# Worked example with crystals of space group R3m that contain nitrogen and their volume per atom and density

For this exercise we took 12 crystals of space group R3m that contain nitrogen and calculated their volume per atom and density with AM05, using VASP. The results are in the table. The column with the mean atomic mass was taken from the formulas, not from the calculations.

| crystal | mean atomic mass (u) | volume per atom (Å³) | density (g/cm³) |
|---|---|---|---|
| HfSi4PbN8 | 43.58 | 10.54 | 6.9 |
| TaCrCN | 64.74 | 9.76 | 11.0 |
| TiWCN | 64.43 | 9.84 | 10.9 |
| TiNbCN | 41.70 | 10.28 | 6.7 |
| Zr2Nb3C2N3 | 52.72 | 11.21 | 7.8 |
| In5Sb4N | 107.51 | 30.90 | 5.8 |
| HfMoCN | 75.11 | 10.80 | 11.6 |
| TaRuCN | 77.01 | 10.55 | 12.1 |
| B2PN | 16.65 | 8.69 | 3.2 |
| ZrTaCN | 74.55 | 11.40 | 10.9 |
| TaVCN | 64.48 | 9.80 | 10.9 |
| TiVCN | 31.21 | 9.07 | 5.7 |

Looking down the volume per atom column, we found the largest value for In5Sb4N (30.90 Å³) and the smallest for B2PN (8.69 Å³). As a rule, a higher mean atomic mass went along with a larger volume per atom in this table. The rule was a tendency, and it had exceptions. Not all crystals followed this. Compared with HfSi4PbN8, TaCrCN had a higher mean atomic mass, 64.74 u against 43.58 u, and still a smaller volume per atom, 9.76 Å³ against 10.54 Å³. The tendency did not hold for TaRuCN and Zr2Nb3C2N3 either. Although TaRuCN had a higher mean atomic mass (77.01 u, compared with 52.72 u for Zr2Nb3C2N3), its volume per atom (10.55 Å³) was smaller than that of Zr2Nb3C2N3 (11.21 Å³). The 9 crystals that contain carbon had a mean volume per atom of 10.30 Å³. For the other crystals the mean was 16.71 Å³.